**Calculated mean nearest-neighbour distance, ionisation energy and electron affinity of films with (110) faces that contain nitrogen**

Calculations with r2SCAN in the unnamed code gave the mean nearest-neighbour distance, ionisation energy and electron affinity of 10 films with (110) faces that contain nitrogen, which are collected in this table.

| crystal | crystal structure | film | mean nearest-neighbour distance (Å) | ionisation energy (eV) | electron affinity (eV) |
|---|---|---|---|---|---|
| Mg2SbN3(110) | Cmc2_1 | 10.2 Å | 1.982 | 5.619 | 4.12 |
| GaN(110) | zinc blende | 11.3 Å | 1.911 | 5.918 | 3.99 |
| Sc3In2N5(110) | C2/m | 9.1 Å | 2.119 | 4.097 | 3.10 |
| Si2N2O(110) | Cmc2_1 | 4.7 Å | 1.627 | 6.988 | 3.02 |
| LiGe2N3(110) | Cmc2_1 | 4.8 Å | 1.818 | 5.545 | 2.98 |
| NbN(110) | I4_1md | 5.1 Å | 2.115 | 2.958 | 2.70 |
| AlN(110) | zinc blende | 18.6 Å | 1.866 | 5.815 | 2.50 |
| YSc2N3(110) | I4/mmm | 4.6 Å | 2.165 | 3.037 | 2.25 |
| ScAlN2(110) | P4/mmm | 12.9 Å | 2.088 | 3.749 | 2.13 |
| Ba3ZnN2O(110) | P4/mmm | 14.4 Å | 2.269 | 2.420 | 1.80 |

The largest electron affinity in the table, 4.12 eV, was found for Mg2SbN3(110). The smallest, 1.80 eV, was found for Ba3ZnN2O(110). Crystals with a larger electron affinity mostly had a higher ionisation energy as well. The tendency did not hold for Mg2SbN3(110) and Si2N2O(110). Mg2SbN3(110) had an electron affinity of 4.12 eV and an ionisation energy of 5.619 eV, while Si2N2O(110) had 3.02 eV and 6.988 eV, so the larger electron affinity came with the lower ionisation energy. Another exception concerned Sc3In2N5(110) and AlN(110). Although Sc3In2N5(110) had the larger electron affinity, at 3.10 eV against 2.50 eV, its ionisation energy was lower, at 4.097 eV against 5.815 eV for AlN(110).